# Computed formation energy and mean nearest-neighbour distance for crystals that contain tin

For 14 crystals that contain tin, the formation energy and mean nearest-neighbour distance were calculated with PET-OMat-S using UPET, and the results are given in the table.

| crystal | formation energy (eV/atom) | mean nearest-neighbour distance (Å) |
|---|---|---|
| Sn4Te2SeS (P2/m) | −0.350 | 3.0348 |
| Y2CuSnS6 (P-6m2) | −1.025 | 2.4817 |
| CoAgSn (I4/mmm) | 0.204 | 2.6507 |
| Th5Sn3 (P6_3/mcm) | −0.482 | 3.2175 |
| BaLi2SnSe4 (P-42c) | −1.031 | 2.6483 |
| BaCuSnTe4 (I-4) | −0.516 | 2.8125 |
| ZrSi5SnC5 (Cm) | 0.116 | 1.9246 |
| CoNiAu2Sn4 (P2/m) | −0.187 | 2.6416 |
| TaSn2 (I4/mcm) | 0.009 | 2.9056 |
| AgPd3Sn (R3m) | 0.001 | 2.7710 |
| Si2Ge3SnN8 (Imm2) | −0.269 | 1.9286 |
| VSnS4 (Cmmm) | −0.419 | 2.4064 |
| Si3Ge2Sn2PbC4 (P1) | 0.619 | 2.0709 |
| HfSnSe4 (Cmmm) | −0.663 | 2.6659 |

- The highest formation energy in the table is found for Si3Ge2Sn2PbC4 (0.619 eV/atom), and the lowest formation energy for BaLi2SnSe4 (−1.031 eV/atom).
- The formation energy and the mean nearest-neighbour distance do not appear to be related in any systematic way here.
- For the remaining crystals the mean formation energy is −0.405 eV/atom, whereas for the 3 crystals that contain silicon it is 0.155 eV/atom.